Crystals of two elements: elastic constant C11 and Poisson's ratio

The table below lists the elastic constant C11 and Poisson's ratio of 13 crystals of two elements, calculated with PBE+D3(BJ) in GPAW 26.7.0.

| crystal | C11 (GPa) | Poisson's ratio |
|---|---|---|
| PtS2 (CdI2 type) | 229.6 | 0.19 |
| Sb2S3 (R-3m) | 101.0 | 0.23 |
| SnS2 (Fd-3m) | 68.8 | 0.23 |
| SnS2 (CdI2 type) | 127.6 | 0.23 |
| BiTe (P-3m1) | 77.3 | 0.24 |
| PtSe2 (CdI2 type) | 192.5 | 0.24 |
| GaSb (zinc blende) | 79.3 | 0.25 |
| VI2 (CdI2 type) | 64.8 | 0.26 |
| VCl2 (CdI2 type) | 83.3 | 0.27 |
| VBr2 (CdI2 type) | 71.2 | 0.27 |
| CdBr2 (R-3m) | 48.1 | 0.29 |
| HgSe (P3_221) | 49.0 | 0.29 |
| NaZn3 (Cu3Au type) | 61.3 | 0.32 |

Among these crystals, the Poisson's ratio is highest for NaZn3 (0.32) and lowest for PtS2 (0.19). A tendency can be observed for the Poisson's ratio to be lower in crystals whose elastic constant C11 is higher, though not without exceptions. The tendency does not hold for VCl2 and SnS2 (Fd-3m). The elastic constant C11 is 83.3 GPa for VCl2 and 68.8 GPa for SnS2 (Fd-3m), but the Poisson's ratio of VCl2, 0.27, is higher than the 0.23 of SnS2 (Fd-3m). The 4 crystals that contain sulfur have a mean Poisson's ratio of 0.22, against 0.27 for the remaining crystals.